**Calculated minimum direct gap, electron affinity and ionisation energy of films that contain barium**

For 6 films that contain barium, the minimum direct gap, electron affinity and ionisation energy were calculated with RPBE using VASP, and the results are collected in the following table. The crystal structures were relaxed beforehand with a different method, PBEsol.

```
crystal         crystal structure    film  minimum direct gap (eV)  electron affinity (eV)  ionisation energy (eV)
BaIF(100)                  P4/nmm  13.8 Å                      3.6                   1.451                   5.072
Ba2LaTaO6(010)               C2/m  12.1 Å                      2.3                   2.436                   4.753
BaSiN2(001)                  Cmce  11.3 Å                      2.0                   1.191                   3.107
BaSeS3(001)                P2_1/m  20.4 Å                      1.1                   3.734                   4.844
BaCa2As2(100)              Cmc2_1   9.3 Å                      0.6                   2.388                   2.938
BaNaBi(10-10)               P-62m  22.3 Å                      0.4                   2.208                   2.569
```

As a rule, though not without exceptions, the crystals whose minimum direct gap is larger are also those whose ionisation energy is higher. Not every pair follows this rule. With 2.3 eV against 1.1 eV, Ba2LaTaO6(010) has a larger minimum direct gap than BaSeS3(001), but its ionisation energy is lower: 4.753 eV compared with 4.844 eV.